Computed density, Poisson's ratio and linear thermal expansion coefficient at 300 K, crystals that contain tellurium

Calculations with PET-OMAD-S in UPET 0.3.1 gave the density, Poisson's ratio and linear thermal expansion coefficient at 300 K of the 13 crystals that contain tellurium in this table.

\begin{tabular}{lrrr}
\hline
crystal & density (g/cm³) & Poisson's ratio & linear thermal expansion at 300 K (×10⁻⁶/K) \\
\hline
Mg2TeSe (P-4m2) & 3.580 & 0.37 & 1.73 \\
RhTe (NiAs type) & 9.720 & 0.37 & 12.63 \\
KLiTe (P6\_3/mmc) & 3.179 & 0.19 & 40.64 \\
Zn3CdTe4 (P-43m) & 5.761 & 0.30 & 8.20 \\
Ba2TeS (P4/mmm) & 4.840 & 0.27 & 22.23 \\
SnTe (R3m) & 6.605 & 0.29 & 14.63 \\
K8TeSe3 (Pm-3m) & 2.435 & 0.29 & 36.09 \\
Li2AlGaTe4 (I-4) & 4.389 & 0.33 & 14.01 \\
Be3HgTe4 (P-43m) & 6.133 & 0.29 & 9.55 \\
GeTe (R3m) & 6.368 & 0.22 & 11.94 \\
Mg3CdTe4 (Cm) & 4.302 & 0.36 & 3.07 \\
In2CuAgTe4 (I-4) & 6.022 & 0.34 & 4.95 \\
LiYTe2 (R-3m) & 5.297 & 0.20 & 20.97 \\
\hline
\end{tabular}

Where the linear thermal expansion coefficient at 300 K is larger, the Poisson's ratio tends to be lower. RhTe breaks this tendency: its linear thermal expansion coefficient at 300 K is larger than that of Zn3CdTe4 (12.63 ×10⁻⁶/K against 8.20 ×10⁻⁶/K), yet its Poisson's ratio is higher (0.37 against 0.30). The mean linear thermal expansion coefficient at 300 K is 25.21 ×10⁻⁶/K among the 3 crystals that contain lithium and 12.50 ×10⁻⁶/K among the rest.